### Calculated band gap, mean nearest-neighbour distance and ionisation energy of films that contain oxygen

The band gap, mean nearest-neighbour distance and ionisation energy of 14 films that contain oxygen were computed with CP2K 2026.2, using LDA, and are shown in the following table.

```
crystal              crystal structure                    film  band gap (eV)  mean nearest-neighbour distance (Å)  ionisation energy (eV)
LaCuO2(11-20)                     R-3m                   7.7 Å           2.07                                 1.90                   3.951
KScO2(11-20)                      R-3m                   6.4 Å           2.91                                 2.14                   4.275
MgZnO2(110)                          –  8 Å, Zn at the surface           1.24                                 2.10                   4.776
Mn2As2O7(110)                     C2/m                  15.7 Å           0.46                                 1.76                   4.959
CaSnO3(10-11)                      R-3                  18.2 Å           2.24                                 2.06                   5.196
Ag2O(111)                        Pn-3m                  10.9 Å           0.38                                 2.03                   5.383
MgSnO3(0001)                       R-3                   4.7 Å           3.09                                 1.94                   5.648
Mg2Zn5Cd3O10(11-20)                  –  8 Å, Mg at the surface           1.08                                 1.95                   5.794
Si3Se2O4(100)                        –  8 Å, Se at the surface           3.81                                 1.74                   5.871
ZnO(110)                   zinc blende                   6.4 Å           1.37                                 1.89                   6.302
BSbO4(100)                         I-4                  12.0 Å           2.37                                 1.52                   6.718
TiO2(001)                         Pbcn                   7.3 Å           2.13                                 1.84                   6.909
SiGeO4(001)                     P2_1/c                   7.0 Å           3.01                                 1.69                   7.432
HgSO4(100)                      Pmn2_1                  16.4 Å           1.39                                 1.61                   7.762
```

The largest mean nearest-neighbour distance in the table belongs to KScO2(11-20), at 2.14 Å. The smallest belongs to BSbO4(100), at 1.52 Å. As a rule, the mean nearest-neighbour distance is smaller where the ionisation energy is higher, though the rule is not strict. Compare CaSnO3(10-11) with LaCuO2(11-20). The ionisation energy of CaSnO3(10-11) is higher (5.196 eV against 3.951 eV), while its mean nearest-neighbour distance is larger (2.06 Å against 1.90 Å), contrary to the tendency.